**Data set: density of states near the Fermi level and volume per atom of crystals that contain copper**

The unnamed code was used with PBEsol to calculate the density of states near the Fermi level and volume per atom of the 12 crystals that contain copper tabulated below.

| crystal | DOS within 0.2 eV of the Fermi level (states/eV per atom) | volume per atom (Å³) |
|---|---|---|
| Cu5RhMo2 (Amm2) | 0.77 | 12.7 |
| RbCuAgBr4 (I-4m2) | 0.19 | 34.3 |
| Nb2CuAuSi4 (P-4m2) | 0.18 | 14.6 |
| TiCu2 (Cmcm) | 0.55 | 12.8 |
| NiCu3 (Pmmm) | 0.51 | 11.0 |
| In4CuAu (P4/mmm) | 0.33 | 21.8 |
| GaCu (P3m1) | 0.30 | 13.8 |
| TlCuSnN2 (P-4m2) | 0.25 | 17.7 |
| Ga3Cu2 (P-3m1) | 0.38 | 14.8 |
| Cu2AgIr (P3m1) | 0.66 | 13.5 |
| Cu2Rh (Immm) | 1.07 | 12.2 |
| SrCu5 (P6/mmm) | 0.49 | 15.3 |

Of the crystals listed, Nb2CuAuSi4 has the lowest density of states near the Fermi level (0.18 states/eV per atom) and Cu2Rh the highest (1.07 states/eV per atom). In most cases, the entries with a higher density of states near the Fermi level are those with a smaller volume per atom. The trend does not hold for In4CuAu and Nb2CuAuSi4. Although In4CuAu has the higher density of states near the Fermi level of the two (0.33 states/eV per atom versus 0.18 states/eV per atom), its volume per atom of 21.8 Å³ is larger than that of Nb2CuAuSi4 (14.6 Å³). A further case is SrCu5, whose density of states near the Fermi level (0.49 states/eV per atom) is higher than that of GaCu (0.30 states/eV per atom) but whose volume per atom (15.3 Å³) is larger than that of GaCu (13.8 Å³).